The table below gives calculated distance to the site's neighbours and change in volume per atom for 10 lead-doped crystals, obtained with PET-MAD-S 1.6 as implemented in UPET 0.3.1.

| crystal | crystal structure | defect | mean distance to neighbours (Å) | change in volume (%) |
|---|---|---|---|---|
| ThSb2 | Cmme | Pb-doped, +1.5% biaxial strain in the (110) plane, cell of 24 atoms | 3.321 | 0.396 |
| Li5Al4 | C2/m | Pb-doped, cell of 72 atoms | 3.021 | 1.056 |
| TiTaAl8 | P2/m | Pb-doped, cell of 40 atoms | 2.964 | 2.038 |
| NbSiAs | P4/nmm | Pb-doped, cell of 24 atoms | 2.945 | 2.335 |
| GaIn3Sb4 | I-42m | Pb-doped, cell of 32 atoms | 2.919 | 2.104 |
| Al2GaInSb4 | P3m1 | Pb-doped, cell of 32 atoms | 2.897 | 0.804 |
| Y2Pt2BiSb | R3m | Pb-doped, cell of 24 atoms | 2.883 | 0.553 |
| Al2SbAs | R3m | Pb-doped, cell of 28 atoms | 2.803 | 2.039 |
| Ga3In2As5 | R3m | Pb-doped, cell of 30 atoms | 2.679 | 1.095 |
| Al4Ga2AsP5 | Cm | Pb-doped, cell of 36 atoms | 2.607 | 1.965 |

At 3.321 Å, the distance to the site's neighbours of Pb-doped ThSb2 is the largest in the table, whereas that of Pb-doped Al4Ga2AsP5, at 2.607 Å, is the smallest. Across these entries, change in volume per atom does not follow distance to the site's neighbours in any obvious way.

Pb-doped GaIn3Sb4 and Pb-doped Al2GaInSb4 have nearly the same distance to the site's neighbours (2.919 Å and 2.897 Å) but clearly different values of change in volume per atom (2.104 % and 0.804 %). The 4 crystals that contain arsenic have a mean distance to the site's neighbours of 2.758 Å. For the remaining entries the mean is 3.001 Å.